Using r2SCAN in VASP 6.6.1, we computed the density of states near the Fermi level, maximum atomic spin moment and change in volume per atom of 9 point defects in crystals that contain manganese. The table summarizes these results.

| crystal | crystal structure | defect | DOS within 0.4 eV of the Fermi level (states/eV per atom) | max. spin moment of an atom (μB) | change in volume (%) |
|---|---|---|---|---|---|
| MnNi2Sn | Heusler | 25% Sb | 0.5 | 3.92 | 0.19 |
| MnAl2Ni3 | P4/mmm | Fe-doped, cell of 24 atoms | 0.5 | 3.81 | 0.20 |
| Ba2MnMoO6 | Fm-3m | 25% Rb | 0.1 | 4.11 | −2.84 |
| MnFe2Ni9 | Cmmm | 5.56% Ag | 0.6 | 3.72 | 2.75 |
| MnPt3 | Cu3Au type | 11.1% Co | 0.7 | 4.06 | −0.24 |
| Mn2Ni5Pt | P4/mmm | 10% Cu | 0.6 | 3.76 | 0.65 |
| Mn6Ni16P7 | Fm-3m | Cl-doped, cell of 29 atoms | 0.5 | 3.82 | 0.81 |
| MnPd | CsCl type | Pt-doped, cell of 32 atoms | 0.5 | 4.18 | −0.03 |
| MnGaCo2 | Heusler | Cr-doped, cell of 32 atoms | 0.8 | 3.07 | 0.01 |

The maximum atomic spin moment spans from 3.07 μB for Cr-doped MnGaCo2 to 4.18 μB for Pt-doped MnPd. We observe an inverse trend between the change in volume per atom and the maximum atomic spin moment. Exceptions may occur. The trend does not hold for Cl-doped Mn6Ni16P7 and Cr-doped MnGaCo2. Cl-doped Mn6Ni16P7 has a change in volume per atom of 0.81 %, which is larger than the 0.01 % of Cr-doped MnGaCo2. Its maximum atomic spin moment of 3.82 μB is still larger than the 3.07 μB of Cr-doped MnGaCo2.